This table covers 8 point defects in crystals that contain tin. The columns give change in volume per atom and maximum gap near the Fermi level, calculated with PBEsol using Quantum ESPRESSO 7.5.

```
crystal     crystal structure                      defect  change in volume (%)  max. gap near the Fermi level (eV)
SnPbF4                 C222_1  Sb-doped, cell of 24 atoms                 -0.44                                2.49
Ba3Hf2SnO9             P4/mmm                     11.1% N                  1.31                                2.01
SiGe2SnO8                Cmm2                      25% Ga                  1.11                                1.99
GeSnO4                   Cmmm  Al-doped, cell of 24 atoms                  0.03                                1.38
SnO2                 I4_1/amd   F-doped, cell of 30 atoms                  2.39                                1.11
TiSnS4                    I-4  Ga-doped, cell of 30 atoms                 -1.61                                0.98
SiSnC2                   P3m1   P-doped, cell of 32 atoms                 -0.55                                0.68
Sn3N4                  P6_3/m  Ge-doped, cell of 28 atoms                  4.73                                0.24
```

Knowing the maximum gap near the Fermi level of a crystal here says little about its change in volume per atom. The largest maximum gap near the Fermi level belongs to Sb-doped SnPbF4. The smallest belongs to Ge-doped Sn3N4.